For 6 crystals of space group P3_221, the density, volume per atom and band gap were calculated with r2SCAN+D3(BJ) in VASP 6.6.1. The values are given below. Values of mean atomic mass follow directly from the chemical formula.

<table>
<tr><th>crystal</th><th>mean atomic mass (u)</th><th>density (g/cm³)</th><th>volume per atom (Å³)</th><th>band gap (eV)</th></tr>
<tr><td>HgSe</td><td>139.8</td><td>8.8</td><td>26.40</td><td>1.04</td></tr>
<tr><td>HgTe</td><td>164.1</td><td>8.7</td><td>31.21</td><td>0.73</td></tr>
<tr><td>HgS</td><td>116.3</td><td>8.0</td><td>24.11</td><td>1.69</td></tr>
<tr><td>CdSe</td><td>95.7</td><td>6.5</td><td>24.31</td><td>0.89</td></tr>
<tr><td>SiO2</td><td>20.0</td><td>2.7</td><td>12.35</td><td>6.68</td></tr>
<tr><td>O</td><td>16.0</td><td>2.3</td><td>11.58</td><td>4.23</td></tr>
</table>

The volume per atom and the mean atomic mass tend to increase together. Against the tendency, the mean atomic mass of CdSe is lower than that of HgS (95.7 u against 116.3 u), although CdSe has the larger volume per atom (24.31 Å³ against 24.11 Å³).